Films that contain palladium compared by surface energy, density of states near the Fermi level and work function

Collected here are 6 films that contain palladium together with their surface energy, density of states near the Fermi level and work function, as calculated in SIESTA with PBE.

| crystal | crystal structure | film | surface energy (J/m²) | DOS within 0.2 eV of the Fermi level (states/eV per atom) | work function (eV) |
|---|---|---|---|---|---|
| NiPdBi2(10-10) | P-3m1 | 11.0 Å | 0.742 | 0.7 | 4.057 |
| InPd2Sb(100) | Pmma | 10.5 Å | 0.547 | 0.3 | 4.276 |
| PdPtSi4(11-20) | R-3m | 4.4 Å | 0.937 | 0.6 | 4.485 |
| Pd2PbAs2(100) | P4/nmm | 8.8 Å | 0.599 | 0.5 | 4.487 |
| HfPd3(0001) | P6_3/mmc | 7.0 Å | 1.696 | 0.4 | 4.657 |
| PdPt(100) | C2/m | 18.2 Å | 1.648 | 2.1 | 5.447 |

Crystals with a larger work function tend to have a higher surface energy as well. One exception is InPd2Sb(100), which has a larger work function than NiPdBi2(10-10) (4.276 eV against 4.057 eV) but a lower surface energy (0.547 J/m² against 0.742 J/m²). At 1.696 J/m², the surface energy of HfPd3(0001) is the highest in the table. At the other end stands InPd2Sb(100), whose surface energy of 0.547 J/m² is the lowest.